This table summarizes degree of spin polarisation near the Fermi level and maximum atomic spin moment of 7 crystals of three elements, as computed at the rSCAN level with VASP. Prior to these calculations, the geometries were relaxed using rev-vdW-DF2.

| crystal | structure | degree of spin polarisation (%) | max. spin moment of an atom (μB) |
|---|---|---|---|
| ReWSe4 | P-6m2 | 88.02 | 0.922 |
| ReWS4 | P-6m2 | 82.59 | 0.823 |
| ReMoSe4 | P-6m2 | 80.68 | 0.906 |
| ReMoS4 | P-6m2 | 78.38 | 0.813 |
| Re2Te3Se | P3m1 | 65.01 | 0.992 |
| MoSn2S6 | C2/m | 45.42 | 1.351 |
| ReSnSe4 | P2/m | 17.72 | 1.459 |

The data show a tendency for maximum atomic spin moment to be smaller where degree of spin polarisation near the Fermi level is higher. For ReWSe4 and ReMoS4, the trend is reversed: 88.02 % against 78.38 % in degree of spin polarisation near the Fermi level, but 0.922 μB against 0.813 μB in maximum atomic spin moment, so the maximum atomic spin moment of ReWSe4 is larger. Among all entries, ReSnSe4 has the largest maximum atomic spin moment at 1.459 μB, while ReMoS4 has the smallest at 0.813 μB.